Table: density, maximum zone-centre phonon frequency without LO shift, formation energy and minimum optical phonon frequency for crystals of space group P4/nmm

The table lists 10 crystals of space group P4/nmm. For each, the density, maximum zone-centre phonon frequency without LO shift, formation energy and minimum optical phonon frequency come from PET-MAD-S 1.6 calculations run in UPET.

```
crystal    density (g/cm³)  max. phonon at Γ, no LO shift (cm⁻¹)  formation energy (eV/atom)  min. optical phonon at Γ (cm⁻¹)
MgAgP                  5.1                                 333.4                       -0.35                               42
ThCu2Si2               8.4                                 336.8                       -0.54                               35
BaScGeF                4.4                                 268.8                       -2.09                               51
ThCu2Ge2               9.6                                 253.1                       -0.50                               26
SrCaF4                 3.8                                 407.9                       -4.26                               82
NaAuSe                 7.5                                 156.7                       -0.55                              -70
LiBe2GePb              6.0                                 541.0                        0.18                               22
ZrCuSi2                5.7                                 364.9                       -0.55                              143
CaIF                   4.3                                 341.4                       -3.16                               58
NaAlSi                 2.1                                 399.7                       -0.14                              129
```

As a tendency, a higher minimum optical phonon frequency goes with a lower density. ZrCuSi2 and CaIF go against this. The minimum optical phonon frequency of ZrCuSi2 is higher (143 cm⁻¹ against 58 cm⁻¹), but its density is higher (5.7 g/cm³ against 4.3 g/cm³). Averaged over the 3 crystals that contain copper, the density is 7.9 g/cm³, against 4.7 g/cm³ for the rest. A negative entry among the phonon frequencies is how the table marks an imaginary frequency, and it means the structure is not stable as given.